## Computed effective hole mass and minimum direct gap: crystals of three elements

In this example we computed the effective hole mass and minimum direct gap of 6 crystals of three elements. Every calculation used PBEsol+U and was run in VASP 6.6.1. As a first step, done beforehand, the crystal structures had been relaxed with r2SCAN.

| crystal | structure | hole mass (mₑ) | minimum direct gap (eV) |
|---|---|---|---|
| ZnAl2O4 | spinel | 1.44 | 4.3 |
| VGa3O7 | R3m | 2.03 | 3.7 |
| SrZn2O3 | Immm | 1.06 | 2.2 |
| NaCuO | I4/mmm | 2.50 | 1.8 |
| CsCuO | I4/mmm | 2.27 | 1.6 |
| TiRuO3 | R3c | 1.14 | 0.7 |

The effective hole mass was largest for NaCuO at 2.50 mₑ and smallest for SrZn2O3 at 1.06 mₑ. We also compared the minimum direct gap with the effective hole mass, but in this table the two showed no clear relation.